Calculations with PBE0, carried out in the unnamed code, gave the minimum direct gap and electron affinity of 10 films with (11-20) faces shown in the table. The geometries used here were taken from earlier relaxations with PBE.

```
crystal             crystal structure    film  minimum direct gap (eV)  electron affinity (eV)
In4P3N(11-20)                     R3m  10.2 Å                     1.79                    4.17
In2CS(11-20)                      R3m   5.8 Å                     1.68                    3.81
Al2Ga2SbAs3(11-20)                R3m  10.4 Å                     2.20                    3.78
Ga4SbAsP2(11-20)                  R3m  10.2 Å                     2.10                    3.64
Zn2Cd2Te3Se(11-20)                R3m  11.1 Å                     2.72                    3.46
MgAlInO4(11-20)                   R3m   6.6 Å                     4.08                    3.21
Ga5As2P3(11-20)                   R3m   4.0 Å                     3.33                    3.10
Ga2InAs2P(11-20)                 P3m1   4.1 Å                     3.15                    3.10
MgTiO3(11-20)                     R-3  10.2 Å                     5.27                    3.02
Sc2SeC(11-20)                     R3m  11.4 Å                     2.55                    1.63
```

The largest electron affinity in the set belonged to In4P3N(11-20), at 4.17 eV, while Sc2SeC(11-20) had the smallest electron affinity, at 1.63 eV. A tendency was seen for the minimum direct gap to be smaller in crystals with a larger electron affinity. Compared with Sc2SeC(11-20), MgAlInO4(11-20) had a larger electron affinity (3.21 eV against 1.63 eV) but a larger minimum direct gap (4.08 eV against 2.55 eV), contrary to the trend.